The table below lists the outward shift of the neighbours and maximum shift of a host atom of 8 point defects in crystals that contain indium. I calculate all values with PET-OMat-S+D3(BJ) in UPET 0.3.1.

| crystal | crystal structure | defect | mean outward shift of neighbours (Å) | max. shift of a host atom (Å) |
|---|---|---|---|---|
| Al2In4SbAs5 | Cm | Sb-on-As antisite (site 4 of 5), cell of 36 atoms | 0.13 | 0.2 |
| GaIn3Se3S | P3m1 | In-on-Se antisite (site 3 of 3), cell of 32 atoms | -0.09 | 0.2 |
| GaInP2 | P3m1 | P-on-Ga antisite, cell of 36 atoms | 0.00 | 0.2 |
| Al2InN3 | Cmc2_1 | In-on-Al antisite (site 1 of 2), cell of 24 atoms | 0.19 | 0.2 |
| AlIn5N6 | P3m1 | Al-on-In antisite (site 2 of 5), cell of 36 atoms | -0.22 | 0.2 |
| Al3InAs4 | R3m | In vacancy, cell of 31 atoms | -0.44 | 0.5 |
| Ga3In5Se5S3 | Cm | Se-on-In antisite (site 5 of 5), cell of 32 atoms | 0.13 | 1.2 |
| Ga3InSe2S2 | P3m1 | Ga vacancy (next to 1 Ga and 3 Se), cell of 31 atoms | 0.17 | 1.3 |

Between the maximum shift of a host atom and the outward shift of the neighbours, this table shows no clear relation. The In vacancy in Al3InAs4 has the smallest outward shift of the neighbours, -0.44 Å, and the In-on-Al antisite in Al2InN3 the largest, 0.19 Å.